Listed here are 9 crystals that contain phosphorus with their mean nearest-neighbour distance and formation energy. The values come from calculations with SevenNet-l3i5+D3(BJ), run in SevenNet. Mean atomic masses in the table come directly from the formulas, not from the calculations.

| crystal | structure | mean nearest-neighbour distance (Å) | mean atomic mass (u) | formation energy (eV/atom) |
|---|---|---|---|---|
| GaIn4P5 | I-4 | 2.460 | 68.4 | −0.2228 |
| Zn2PI | R3m | 2.412 | 72.2 | −0.4006 |
| Al3Ga5As4P4 | Cm | 2.377 | 53.3 | −0.4206 |
| PCl3 | P6_3 | 2.072 | 34.3 | −0.7855 |
| Os2P2NCl | Pc | 2.013 | 82.0 | 0.0541 |
| AlBPN | R3m | 1.741 | 20.7 | −0.7881 |
| AuAsP2O7 | C2 | 1.649 | 40.5 | −1.5000 |
| TaPO5 | P4/nmm | 1.621 | 41.7 | −2.5926 |
| LiPO3 | R-3c | 1.619 | 17.2 | −2.1020 |

In most cases, a crystal whose formation energy is higher also has a larger mean nearest-neighbour distance. Against the trend, Os2P2NCl combines a higher formation energy than Zn2PI (0.0541 eV/atom versus −0.4006 eV/atom) with a smaller mean nearest-neighbour distance (2.013 Å versus 2.412 Å). The 3 crystals that contain oxygen have a mean formation energy of −2.0649 eV/atom. The others average −0.4273 eV/atom.

Calculations of this kind do not show whether all of these crystals can be made, and some exist only on paper.